Here are 6 crystals that contain oxygen. For each I give the minimum optical phonon frequency and band gap as I calculated them at the LDA level with the unnamed plane-wave code.

```
crystal	structure	min. optical phonon at Γ (cm⁻¹)	band gap (eV)
AlGaO3	R3c	197.18	4.2
SnO2	P3_121	103.92	1.5
Ba3TiO5	I4/mcm	-67.70	2.6
La2MnCoO6	Fm-3m	-141.06	0.0
Gd2MnRuO6	Fm-3m	-297.12	0.0
MoTeO6	P4/mbm	-319.02	0.4
```

As far as I can see, band gap and minimum optical phonon frequency tend to rise together here. MoTeO6 and La2MnCoO6 don't fit the trend. Although MoTeO6 has the larger band gap (0.4 eV versus 0.0 eV), its minimum optical phonon frequency is lower: −319.02 cm⁻¹ against −141.06 cm⁻¹. Keep in mind that LDA usually gives band gaps smaller than the measured values. If you see a negative frequency in the table, please read it as an imaginary one. I take that as a sign that the structure is not stable in this form.